Band gap and ionisation energy across single layers

This table covers 8 single layers and gives band gap and ionisation energy for each. The values come from PBE+D3 calculations run in VASP 6.6.1.

\begin{tabular}{lrr}
\hline
crystal & band gap (eV) & ionisation energy (eV) \\
\hline
CdBr2 & 3.254 & 7.2 \\
MgAl2S4 & 2.176 & 5.4 \\
Bi2Te3 & 1.017 & 5.5 \\
Bi2Se3 & 0.908 & 6.0 \\
CuTe2Br & 0.869 & 5.1 \\
P & 0.867 & 5.0 \\
BiSbTe3 & 0.755 & 5.1 \\
As2Se3 & 0.679 & 5.3 \\
\hline
\end{tabular}

Crystals with a higher ionisation energy tend to have a larger band gap. Compare Bi2Se3 with MgAl2S4. The ionisation energy is 6.0 eV for Bi2Se3 and 5.4 eV for MgAl2S4. The band gap is 0.908 eV and 2.176 eV. So Bi2Se3 has the higher ionisation energy and yet the smaller band gap.

As2Se3 and P are another exception. As2Se3 has the higher ionisation energy, 5.3 eV against 5.0 eV. Yet its band gap is smaller, 0.679 eV against 0.867 eV. The largest band gap belongs to CdBr2 (3.254 eV), and the smallest band gap to As2Se3 (0.679 eV).